This page collects 8 crystals that contain selenium together with their volume per atom and formation energy, which we calculated with PET-OMat-S+D3(BJ) using UPET. The mean atomic mass is not a result of the calculations but follows directly from the chemical formula.

| crystal | volume per atom (Å³) | mean atomic mass (u) | formation energy (eV/atom) |
|---|---|---|---|
| AlGaIn2Te2Se2 (Pm) | 29.6 | 92 | −0.386 |
| GaIn3Se3S (Cm) | 27.3 | 85 | −0.515 |
| Bi6TeSe5 (P3m1) | 30.0 | 148 | −0.299 |
| BeCdTeSe (Pmm2) | 24.8 | 82 | −0.415 |
| ZnCd3Se3S (Pm) | 26.2 | 84 | −0.605 |
| CaSc2Te2Se2 (P2/m) | 27.5 | 78 | −1.565 |
| Bi3Sb3Te3Se4S2 (P1) | 28.5 | 117 | −0.261 |
| Cd6TeSe2S3 (P31m) | 27.8 | 88 | −0.567 |

The mean atomic mass and the formation energy broadly move together here, with a higher mean atomic mass typically paired with a higher formation energy. Cd6TeSe2S3 and BeCdTeSe break the pattern: Cd6TeSe2S3 has the higher mean atomic mass of the two (88 u versus 82 u), and still its formation energy (−0.567 eV/atom) is lower than that of BeCdTeSe (−0.415 eV/atom). Of all the crystals in the table, Bi3Sb3Te3Se4S2 has the highest formation energy at −0.261 eV/atom, while CaSc2Te2Se2 has the lowest at −1.565 eV/atom.